For 7 crystals of space group P-3m1 that contain sulfur, we calculated the density of states near the Fermi level, band gap, volume per atom and density with PBEsol, using Quantum ESPRESSO 7.5, and collect the results here.

| crystal | DOS within 0.2 eV of the Fermi level (states/eV per atom) | band gap (eV) | volume per atom (Å³) | density (g/cm³) |
|---|---|---|---|---|
| As3Se2S | 0.548 | 0.00 | 20.01 | 5.7 |
| LiTiS2 | 0.487 | 0.00 | 15.24 | 3.2 |
| Hg3Te2S | 0.486 | 0.00 | 24.80 | 9.9 |
| MgHfCu2S4 | 0.442 | 0.00 | 20.03 | 4.7 |
| In3Te2S | 0.424 | 0.00 | 26.36 | 6.6 |
| Cd3Te2S | 0.296 | 0.00 | 24.54 | 7.0 |
| Ba2TiNbS6 | 0.111 | 0.00 | 22.25 | 4.5 |

In this set, the density is highest for Hg3Te2S (9.9 g/cm³) and lowest for LiTiS2 (3.2 g/cm³). Crystals with a higher density tend to have a larger volume per atom as well. As3Se2S runs against this trend: its density is higher than that of Ba2TiNbS6 (5.7 g/cm³ against 4.5 g/cm³), yet its volume per atom, at 20.01 Å³, is smaller than the 22.25 Å³ of Ba2TiNbS6. In g/cm³, the density is 1.6605 times the mean atomic mass in u divided by the volume per atom in Å³. The 3 crystals that contain tellurium have a mean density of 7.8 g/cm³, the others 4.5 g/cm³.